Calculated surface energy and mean nearest-neighbour distance of films with (110) faces

Listed here are 9 films with (110) faces with their surface energy and mean nearest-neighbour distance. The values come from calculations with PET-OMat-S, run in UPET 0.3.1.

\begin{tabular}{lrrrr}
\hline
crystal & crystal structure & film & surface energy (J/m²) & mean nearest-neighbour distance (Å) \\
\hline
Ca2LiMg(110) & Heusler & 11.2 Å & 0.425 & 3.3235 \\
LiPb(110) & CsCl type & 9.9 Å & 0.391 & 3.0774 \\
MgTiTlAg(110) & F-43m & 4.8 Å & 0.715 & 2.8121 \\
Ti(110) & fcc & 11.5 Å & 1.770 & 2.8112 \\
TaAlRu2(110) & Heusler & 4.3 Å & 2.500 & 2.5659 \\
WMo2(110) & I4/mmm & 4.4 Å & 2.787 & 2.5628 \\
MnNi(110) & CsCl type & 6.1 Å & 1.814 & 2.4689 \\
TiC(110) & rock salt & 15.3 Å & 3.346 & 2.1198 \\
CoN(110) & zinc blende & 4.5 Å & 1.207 & 1.7718 \\
\hline
\end{tabular}

The mean nearest-neighbour distance and the surface energy mostly move in opposite directions in this table. Compared with CoN(110), TaAlRu2(110) has a larger mean nearest-neighbour distance, 2.5659 Å against 1.7718 Å. Even so, its surface energy of 2.500 J/m² is higher than that of CoN(110), 1.207 J/m². Ca2LiMg(110) shows the largest mean nearest-neighbour distance in the table (3.3235 Å), while CoN(110) shows the smallest (1.7718 Å).